Crystals with the bcc structure, calculated density and lattice parameter a

The table lists the density and lattice parameter a of 13 crystals with the bcc structure, calculated with PBEsol+D3(BJ)+ATM in GPAW.

| crystal | density (g/cm³) | a (Å) |
|---|---|---|
| Ni | 9.38 | 2.75 |
| Fe | 8.62 | 2.78 |
| Zn | 7.93 | 3.01 |
| Pd | 12.32 | 3.06 |
| Pt | 21.79 | 3.10 |
| W | 19.84 | 3.13 |
| Ti | 5.04 | 3.16 |
| Ag | 11.03 | 3.19 |
| Au | 19.30 | 3.24 |
| Sn | 7.96 | 3.67 |
| Sb | 8.12 | 3.68 |
| Pb | 12.24 | 3.83 |
| Bi | 12.13 | 3.85 |

In this table, lattice parameter a and density show no clear relation.